Here we consider 7 crystals of space group P4/mmm and report their net spin moments per atom, which were calculated at the AM05 level with SIESTA. The geometries were taken from an earlier relaxation with r2SCAN. The column for mean atomic mass is derived from the chemical formula rather than from the calculations.

```
crystal,mean atomic mass (u),net moment per atom (μB)
MnNi,57,0.000
LaTiAl2O6,34,0.100
MnPd,81,0.000
TiCrN2,32,0.625
MnPt,125,0.000
LaAl2FeO6,34,0.500
TaRuPb2O6,79,0.073
```

- The 3 crystals that contain manganese have a mean net spin moment per atom of 0.000 μB, compared with 0.325 μB for the rest.
- A larger net spin moment per atom generally goes along with a lower mean atomic mass in this set.
- Not every pair follows this pattern. Although TaRuPb2O6 has a larger net spin moment per atom than MnNi, 0.073 μB versus 0.000 μB, its mean atomic mass of 79 u is higher than that of MnNi, which is 57 u.

Calculations of this kind do not show whether all of these crystals can be made, and some of them exist only on paper.